## Results for crystals of space group Im-3m that contain silver: lattice parameter a and density

In the table, calculated values of the lattice parameter a and density are given for 9 crystals of space group Im-3m that contain silver. The calculations were performed with VASP 6.6.1 at the PBE level.

```
crystal	a (Å)	density (g/cm³)
Ag7B	6.4666	9.41
Zr4Ag	6.4002	5.99
NbAg4	6.1939	7.33
Ag4Cl	6.1831	6.56
Al4Ag	5.9508	3.40
AgRh4	5.7336	9.15
AgOs4	5.6936	15.63
Ag	5.3475	7.09
AgSi3	5.1472	4.68
```

From the values obtained, no clear connection between the density and the lattice parameter a is found. Of all entries, Ag7B has the largest lattice parameter a and AgSi3 the smallest, with 6.4666 Å and 5.1472 Å respectively.